### Table of calculated surface energy and mean nearest-neighbour distance: films with (100) faces

The table collects the calculated surface energy and mean nearest-neighbour distance of 7 films with (100) faces, obtained with SevenNet-l3i5 as implemented in SevenNet.

```
crystal        crystal structure    film  surface energy (J/m²)  mean nearest-neighbour distance (Å)
Sn2Te5(100)                 C2/m  11.7 Å                    0.1                               2.9582
Mg5Te2S3(100)              I-4m2   6.4 Å                    0.4                               2.5144
Pd4S(100)                P-42_1c   7.7 Å                    1.0                               2.3236
FeTeS(100)                Pmn2_1   9.0 Å                    0.6                               2.2727
ZrHfO4(100)                 P2_1  10.2 Å                    1.5                               2.0510
MgZnO2(100)                 Cmmm   3.9 Å                    2.6                               1.9560
ZrTiO4(100)                 C2/m  18.2 Å                    0.8                               1.9195
```

In most cases, the mean nearest-neighbour distance is smaller where the surface energy is higher. The tendency does not hold for ZrHfO4(100) and ZrTiO4(100). With a surface energy of 1.5 J/m², ZrHfO4(100) exceeds ZrTiO4(100) (0.8 J/m²), but its mean nearest-neighbour distance, 2.0510 Å, is larger than that of ZrTiO4(100), 1.9195 Å. The largest mean nearest-neighbour distance in the table is found for Sn2Te5(100) (2.9582 Å), and the smallest mean nearest-neighbour distance for ZrTiO4(100) (1.9195 Å).